# Calculated surface energy and electron affinity for a set of films that contain lead

The table lists 13 films that contain lead. For each, the surface energy and electron affinity come from PBEsol calculations run in Quantum ESPRESSO.

| crystal | crystal structure | film | surface energy (J/m²) | electron affinity (eV) |
|---|---|---|---|---|
| PbHBrO(100) | Pnma | 10.9 Å | 0.3 | 3.813 |
| Sn2PbSe2S(10-10) | P-3m1 | 7.3 Å | 0.4 | 4.467 |
| PbCl2(010) | Pnma | 9.0 Å | 0.1 | 3.542 |
| PbTe(001) | rock salt | 12.9 Å | 0.2 | 3.612 |
| SnPbSeS(11-20) | R3m | 4.2 Å | 0.2 | 3.390 |
| CdPbSeS(11-20) | R3m | 6.0 Å | 0.4 | 3.612 |
| CsPbBr3(100) | I4/mcm | 16.2 Å | 0.1 | 3.683 |
| Pb2O3(010) | Cmcm | 22.2 Å | 0.3 | 4.173 |
| Pb5TeSe4(110) | C2/m | 8.2 Å | 0.4 | 3.759 |
| CdPb4Te4S(11-20) | R3m | 4.4 Å | 0.2 | 3.681 |
| Pb4TeSe2S(100) | I4/mmm | 15.4 Å | 0.2 | 3.981 |
| BaPbS2(11-20) | R-3m | 4.3 Å | 0.4 | 1.722 |
| CdPbTe2(11-20) | R-3m | 4.4 Å | 0.2 | 3.936 |

For this set, the electron affinity and the surface energy appear unrelated. CdPbSeS(11-20) and CdPb4Te4S(11-20) have nearly the same electron affinity (3.612 eV and 3.681 eV) but clearly different surface energies (0.4 J/m² and 0.2 J/m²).